**Current results on mean nearest-neighbour distance, density, effective electron mass and formation energy for crystals of space group R-3m that contain oxygen**

This report covers 10 crystals of space group R-3m that contain oxygen. For each of them I calculated the mean nearest-neighbour distance, density, effective electron mass and formation energy with PBEsol in GPAW 26.7.0, and the table gives the values.

```
crystal      mean nearest-neighbour distance (Å)  density (g/cm³)  electron mass (mₑ)  formation energy (eV/atom)
K2CaC2O6                                  1.6615              2.6                0.87                      −2.085
Ca2MgP2O8                                 1.6949              3.4                0.46                      −2.744
Mg3ZnSi2O8                                1.7900              4.0                0.35                      −2.600
Mg3ZnGe2O8                                1.8779              4.8                0.29                      −2.187
Zn2Al3InO8                                1.9516              5.2                0.30                      −2.351
Mg3ZnSn2O8                                2.0040              5.3                0.24                      −2.106
CaTa4Sn3O14                               2.0649              7.6                0.89                      −2.461
Y4Hf3SnO14                                2.1105              7.3                0.68                      −3.368
YOF                                       2.2962              5.4                1.32                      −3.961
RbKSn2O3                                  2.3211              4.4                0.27                      −1.475
```

I find the highest density for CaTa4Sn3O14, at 7.6 g/cm³, and the lowest density for K2CaC2O6, at 2.6 g/cm³. On the whole, a larger mean nearest-neighbour distance is mostly found in the crystals whose density is higher.

The trend fails for Mg3ZnSn2O8 and RbKSn2O3. Mg3ZnSn2O8 leads in density, 5.3 g/cm³ to 4.4 g/cm³, and yet its mean nearest-neighbour distance of 2.0040 Å is smaller than the 2.3211 Å of RbKSn2O3. Replacing one element by the members below it in its group raises the density at every step: Mg3ZnSi2O8 4.0 g/cm³, Mg3ZnGe2O8 4.8 g/cm³, Mg3ZnSn2O8 5.3 g/cm³. For the 4 entries that contain tin, I get a mean density of 6.2 g/cm³. The other crystals give a mean of 4.2 g/cm³.